## Volume per atom and maximum zone-centre phonon frequency without LO shift of crystals that contain strontium

The table lists the volume per atom and maximum zone-centre phonon frequency without LO shift of 12 crystals that contain strontium, which we calculate with SevenNet-l3i5 in SevenNet.

```
crystal	structure	volume per atom (Å³)	max. phonon at Γ, no LO shift (cm⁻¹)
Sr3ScNbO7	I4mm	14.755	726
SrScIr4	F-43m	18.158	184
SrCd2P2	P-3m1	24.400	234
Sr2NbSnO6	C2/m	13.857	499
SrSnF4	R-3m	16.811	281
SrHgO2	R-3m	21.125	610
SrHf2PbO6	P-6m2	15.845	679
BaSrHf2O6	Fm-3m	14.528	812
BaSrNF	R3m	21.535	390
Sr2ScNbO6	I4/m	13.548	786
SrRu2PbO6	Imm2	12.667	545
SrMg	CsCl type	36.794	146
```

With 36.794 Å³, SrMg tops the table in volume per atom, and SrRu2PbO6 comes last with 12.667 Å³. Crystals with a higher maximum zone-centre phonon frequency without LO shift tend to have a smaller volume per atom, although the trend is not strict. The tendency does not hold for Sr3ScNbO7 and SrRu2PbO6. With a maximum zone-centre phonon frequency without LO shift of 726 cm⁻¹, Sr3ScNbO7 exceeds SrRu2PbO6 (545 cm⁻¹) in this respect, but its volume per atom of 14.755 Å³ is larger than that of SrRu2PbO6, which is 12.667 Å³. SrHf2PbO6 also departs from the trend. It has the higher maximum zone-centre phonon frequency without LO shift (679 cm⁻¹ against 499 cm⁻¹ for Sr2NbSnO6), yet its volume per atom is larger (15.845 Å³ against 13.857 Å³). The mean volume per atom is 15.189 Å³ among the 7 crystals that contain oxygen and 23.540 Å³ among the others.

Calculations of this kind do not show whether all of these crystals can be made, and some of them exist only on paper.